Listed below are 10 films that contain oxygen together with their electron affinity and band gap, as calculated with PBEsol+D3 in GPAW 26.7.0. These calculations start from structures previously relaxed with PBEsol.

| crystal | crystal structure | film | electron affinity (eV) | band gap (eV) |
|---|---|---|---|---|
| Cu4SeO(110) | P-43m | 13.2 Å | 4.553 | 0.40 |
| Bi2SeO2(101) | I4/mmm | 11.1 Å | 3.152 | 1.27 |
| AlInO3(10-10) | P6_3/mmc | 11.3 Å | 4.410 | 1.30 |
| SnO2(100) | P4_2/mnm | 11.9 Å | 6.564 | 1.30 |
| SnSiO4(010) | P2_1/c | 9.1 Å | 5.820 | 1.82 |
| Ga2O3(100) | C2/m | 11.9 Å | 4.869 | 2.21 |
| Na2ZnGeO4(110) | C222_1 | 10.9 Å | 2.817 | 2.68 |
| SiGeO4(100) | P-42_1m | 8.6 Å | 5.429 | 2.97 |
| SiO2(0001) | P3_221 | 5.4 Å | 4.714 | 3.54 |
| BeO(11-20) | wurtzite | 6.7 Å | 0.514 | 6.49 |

The band gap spans a range from 0.40 eV for Cu4SeO(110) to 6.49 eV for BeO(11-20). In this table, the electron affinity and the band gap show no clear relation to each other.